The formation energy, maximum zone-centre phonon frequency without LO shift and density shown here for 18 crystals that contain aluminium were obtained by calculation, with MACE-MPA-0 as the method and MACE as the program. The column for mean atomic mass is determined by the formula alone, not by the calculations.

```
crystal     structure  mean atomic mass (u)  formation energy (eV/atom)  max. phonon at Γ, no LO shift (cm⁻¹)  density (g/cm³)
Nd2TiAlO6      P4/mmm                 45.93                     -3.2796                                661.64            6.609
Y3AlGaN5           Cm                 43.35                     -1.1482                                577.67            5.582
Lu2AlGa2N5       I4mm                 58.64                     -0.9270                                802.07            8.644
AlIrBi2O6      P4/mmm                 73.32                     -1.4092                                725.02           10.294
Al2NiCu          P4mm                 44.05                     -0.3075                                327.90            5.641
AlGaIr2        P4/mmm                120.29                     -0.6788                                337.38           14.356
Al4Rh            R-3m                 42.17                     -0.3410                                282.19            4.525
AlCoCu2           R3m                 53.25                     -0.0215                                288.73            7.269
AlGaIn2O6        Imm2                 42.23                     -2.1185                                729.81            4.295
SrAl2PbO6      P4/mmm                 44.48                     -2.3729                                575.89            6.515
Al8Cu3Ru           C2                 42.30                     -0.2692                                336.20            4.639
ScAlGaInO6         R3                 35.25                     -2.5926                                645.57            5.442
Sc2AlGaS5O         Cm                 36.29                     -1.5524                                531.79            3.215
AlGaS2         I4/mcm                 40.21                     -0.7257                                461.22            3.171
AlGaIn2P4        Pmm2                 56.28                     -0.3650                                393.61            3.953
ScAl2InO6      P2_1/c                 30.97                     -2.7497                                755.68            4.585
Al4As2PN          R3m                 37.84                     -0.4987                                645.19            3.257
AlGaB2N4           Cm                 21.79                     -0.7604                                953.92            4.308
```

There is an inverse tendency here: a higher formation energy usually comes with a lower maximum zone-centre phonon frequency without LO shift. The tendency does not always hold. For AlGaB2N4 the formation energy is -0.7604 eV/atom, for SrAl2PbO6 it is -2.3729 eV/atom. The maximum zone-centre phonon frequency without LO shift of AlGaB2N4 is 953.92 cm⁻¹, which is higher than the 575.89 cm⁻¹ of SrAl2PbO6. Likewise, when we compare Lu2AlGa2N5 with ScAlGaInO6, Lu2AlGa2N5 has the higher formation energy of the two, at -0.9270 eV/atom versus -2.5926 eV/atom, whereas its maximum zone-centre phonon frequency without LO shift, 802.07 cm⁻¹, is higher than that of ScAlGaInO6, which is 645.57 cm⁻¹.